We use VASP with PBE to calculate the volume per atom and Fermi velocity of 7 crystals that contain zirconium. The table shows the results.

```
crystal         volume per atom (Å³)  mean Fermi velocity (×10⁵ m/s)
Zr2Si (R-3m)                  21.742                            2.80
ZrHf2V (Imm2)                 20.545                            2.22
ZrAu2 (I4/mmm)                19.044                            2.45
ZrNbZn2 (Amm2)                17.753                            2.76
ZrW2Mo (P2/m)                 17.165                            4.91
ZrZn3 (Fm-3m)                 16.455                            5.16
ZrTiC (R3m)                   15.213                            3.14
```

Most crystals follow one pattern here: the larger the volume per atom, the lower the Fermi velocity. Compared with ZrAu2, Zr2Si goes against the trend. It has a larger volume per atom, 21.742 Å³ instead of 19.044 Å³, and still its Fermi velocity of 2.80 ×10⁵ m/s is higher than the 2.45 ×10⁵ m/s of ZrAu2.